The data set covers 9 films with (110) faces. For each crystal it gives band gap and ionisation energy, calculated with HSE06@PBE using GPAW. The input structures had been relaxed with LDA.

| crystal | crystal structure | film | band gap (eV) | ionisation energy (eV) |
|---|---|---|---|---|
| In3SbP2(110) | – | 12 Å, Sb at the surface | 0.910 | 4.516 |
| Si6SbN5O3(110) | – | 14 Å, Sb at the surface | 1.228 | 5.342 |
| ZnSnP2(110) | I-42d | 7.9 Å | 1.285 | 5.561 |
| ZnTe(110) | zinc blende | 12.7 Å | 2.591 | 5.551 |
| SrO(110) | rock salt | 9.0 Å | 3.008 | 4.263 |
| In2Si2O7(110) | C2/m | 5.1 Å | 4.134 | 8.643 |
| ZrO2(110) | I4_1/amd | 4.2 Å | 4.768 | 6.476 |
| Si2N2O(110) | – | 14 Å, N at the surface | 5.284 | 7.677 |
| ZrSiO4(110) | I4_1/amd | 4.6 Å | 6.018 | 9.014 |

The ionisation energy ranges from 4.263 eV for SrO(110) to 9.014 eV for ZrSiO4(110). Where the ionisation energy is higher, the band gap is usually larger too. Si6SbN5O3(110) and SrO(110) run against this tendency. The ionisation energy of Si6SbN5O3(110) is higher, at 5.342 eV against 4.263 eV. Yet its band gap is smaller, at 1.228 eV against 3.008 eV.